# Crystals of space group P4/mmm that contain oxygen: lattice parameter c and basal-plane phonon-limited resistivity at 300 K

We calculated the lattice parameter c and basal-plane phonon-limited resistivity at 300 K of 8 crystals of space group P4/mmm that contain oxygen with r2SCAN, using the unnamed plane-wave code, and collect the values below.

```
crystal     c (Å)  basal-plane phonon-limited resistivity at 300 K (μΩ cm)
SrCuO2     3.4468                                                     7.21
Lu2Y2O     4.5228                                                    80.77
BaNaTa2O6  4.0317                                                    14.63
CaCuO2     3.1639                                                     4.34
SrAgO2     3.3604                                                     9.87
BaNaNb2O6  4.0384                                                    16.97
HfTiCO     4.5058                                                    21.23
KSrNb2O6   4.0157                                                    14.39
```

Crystals with a larger lattice parameter c mostly have a higher basal-plane phonon-limited resistivity at 300 K as well. SrCuO2 and SrAgO2 go against this tendency. SrCuO2 has the larger lattice parameter c (3.4468 Å against 3.3604 Å), yet its basal-plane phonon-limited resistivity at 300 K, 7.21 μΩ cm, is lower than that of SrAgO2, 9.87 μΩ cm. Lu2Y2O and HfTiCO have nearly the same lattice parameter c, 4.5228 Å and 4.5058 Å, but clearly different basal-plane phonon-limited resistivities at 300 K, 80.77 μΩ cm and 21.23 μΩ cm.